Calculated reflectance at 589 nm and median optical transition energy of crystals that contain oxygen

For 17 crystals that contain oxygen, the table lists the reflectance at 589 nm and median optical transition energy as computed with HSE06+BSE. I ran all calculations in VASP 6.6.1. Before these calculations, I relaxed the crystal structures with a different method, HSE06.

```
crystal	reflectance at 589 nm (%)	median optical transition energy (eV)
NaNbO3 (P4mm)	16.32	6.1
SrTiO3 (cubic perovskite)	18.95	5.9
TeO2 (P4_12_12)	18.59	5.8
CaTiO3 (cubic perovskite)	18.53	6.0
PbTiO3 (P4mm)	19.34	6.4
Ba3SnO4 (Amm2)	18.34	6.2
Sc2Ge2O7 (C2/m)	11.17	8.2
KTaO3 (cubic perovskite)	17.40	6.2
GeSnO3 (cubic perovskite)	22.45	4.8
Ba3PbO4 (Amm2)	17.86	6.1
MgO (rock salt)	8.10	10.4
SiGe6O8 (F-43m)	14.73	6.2
HfGeO3 (cubic perovskite)	25.17	4.8
ZrGeO3 (cubic perovskite)	26.01	4.7
KNbO3 (R3m)	16.20	7.1
Mg4SeO3 (Pm-3m)	12.62	7.6
LiNbO3 (P4mm)	13.95	7.3
```

At the upper end of the reflectance at 589 nm values lies ZrGeO3 with 26.01 %. At the lower end lies MgO with 8.10 %. As a rule, though not without exceptions, the crystals with a higher median optical transition energy are those whose reflectance at 589 nm is lower. An exception: PbTiO3 has a higher median optical transition energy than NaNbO3 (6.4 eV against 6.1 eV), yet its reflectance at 589 nm of 19.34 % is higher than the 16.32 % of NaNbO3.